# Minimum direct gaps of crystals with the wurtzite structure

We calculate the minimum direct gaps of 9 crystals with the wurtzite structure with G0W0@PBE in VASP 6.6.1, and the following table reports the results. A relaxation with LDA precedes these calculations and fixes the crystal structures. Unlike the other columns, the mean atomic mass requires no calculation, since the formula determines it.

| crystal | mean atomic mass (u) | minimum direct gap (eV) |
|---|---|---|
| AlN | 20 | 6.0 |
| AlP | 29 | 3.4 |
| ZnO | 41 | 2.1 |
| GaN | 42 | 3.3 |
| GaP | 50 | 2.2 |
| ZnSe | 72 | 2.7 |
| GaSb | 96 | 0.7 |
| ZnTe | 96 | 2.5 |
| CdTe | 120 | 1.6 |

Among these crystals, AlN has the largest minimum direct gap, 6.0 eV, and GaSb the smallest, 0.7 eV. As a rule, though not without exception, the crystals with the larger minimum direct gap show the lower mean atomic mass. ZnSe and ZnO depart from the trend. With a minimum direct gap of 2.7 eV, ZnSe exceeds ZnO (2.1 eV), yet the mean atomic mass of ZnSe, 72 u, is higher than that of ZnO, 41 u.